Table 1 lists the minimum direct gaps of 8 crystals that contain platinum, calculated at the rSCAN level with VASP. All calculations were performed on structures relaxed beforehand with r2SCAN. Only the mean atomic mass is derived from the formula, not from the calculations.

| crystal | structure | mean atomic mass (u) | minimum direct gap (eV) |
|---|---|---|---|
| HfPtSn2Se8 | C2/m | 104 | 0.461 |
| CsPt2S3 | R-3m | 103 | 1.481 |
| ZrPtSn2Se8 | C2/m | 96 | 0.424 |
| RbPt2S3 | R-3m | 95 | 1.446 |
| TiPtSn2Se8 | C2/m | 93 | 0.315 |
| KPt2S3 | R-3m | 88 | 1.396 |
| NaPt2S3 | R-3m | 85 | 1.209 |
| ZrPtSn2S8 | C2/m | 65 | 1.065 |

CsPt2S3 shows the largest minimum direct gap in the set, 1.481 eV, and TiPtSn2Se8 the smallest, 0.315 eV. In the present data, mean atomic mass and minimum direct gap vary largely independently of each other.

For ZrPtSn2Se8 and RbPt2S3, the mean atomic mass is nearly identical (96 u, 95 u), while the minimum direct gap differs clearly (0.424 eV, 1.446 eV). A steady rise of the minimum direct gap is seen when one element is replaced by the next heavier one of its group: TiPtSn2Se8 0.315 eV, ZrPtSn2Se8 0.424 eV, HfPtSn2Se8 0.461 eV.